# Calculated minimum direct gap, elastic constant C33 and Debye temperature for crystals that contain copper

For 16 crystals that contain copper I calculated the minimum direct gap, elastic constant C33 and Debye temperature with PBEsol, using VASP 6.6.1, and collected the results below.

| crystal | structure | minimum direct gap (eV) | C33 (GPa) | elastic Debye temperature (K) |
|---|---|---|---|---|
| BaCu2Se2 | I4/mmm | 0.27 | 104 | 232 |
| NbCu3Se4 | I-42m | 0.35 | 91 | 172 |
| CuBr | wurtzite | 0.47 | 89 | 184 |
| GaCu2BS4 | I-42m | 0.70 | 145 | 432 |
| HfCu2HgS4 | I-42m | 0.78 | 100 | 193 |
| GaIn2Cu3O6 | P-3m1 | 0.83 | 385 | 361 |
| CdCuAgSiS4 | I-4 | 0.91 | 91 | 280 |
| Al3CuAs2S2 | P-4m2 | 1.14 | 108 | 383 |
| AlInCu2O4 | R-3m | 1.29 | 451 | 424 |
| ScCuS2 | I-42d | 1.33 | 98 | 223 |
| ScGaCu2O4 | P-3m1 | 1.53 | 441 | 449 |
| ZnCu2SiS4 | I-4 | 1.63 | 122 | 387 |
| Zn2AlCuS4 | I-42m | 1.71 | 114 | 378 |
| CuSeCN | P6_3mc | 1.82 | 188 | 253 |
| AlGaCu2O4 | R-3m | 2.12 | 540 | 537 |
| Ba2CuBrO2 | R-3m | 2.23 | 67 | 198 |

- The highest elastic constant C33 belongs to AlGaCu2O4 (540 GPa), the lowest to Ba2CuBrO2 (67 GPa).
- Crystals with a higher elastic constant C33 mostly have a higher Debye temperature as well, though not in every case.
- Compare CuSeCN and Al3CuAs2S2: CuSeCN has an elastic constant C33 of 188 GPa and Al3CuAs2S2 one of 108 GPa, so CuSeCN has the higher elastic constant C33. Its Debye temperature is lower, though: 253 K for CuSeCN, 383 K for Al3CuAs2S2.
- A further exception: GaIn2Cu3O6 has a higher elastic constant C33 than ZnCu2SiS4 (385 GPa and 122 GPa), and still its Debye temperature of 361 K is lower than the 387 K of ZnCu2SiS4.
- 5 of the crystals contain oxygen. Their elastic constant C33 averages 377 GPa, while the others come to 114 GPa.

Keep in mind that some of these crystals exist only on paper. Calculations of this kind don't show which ones can be made.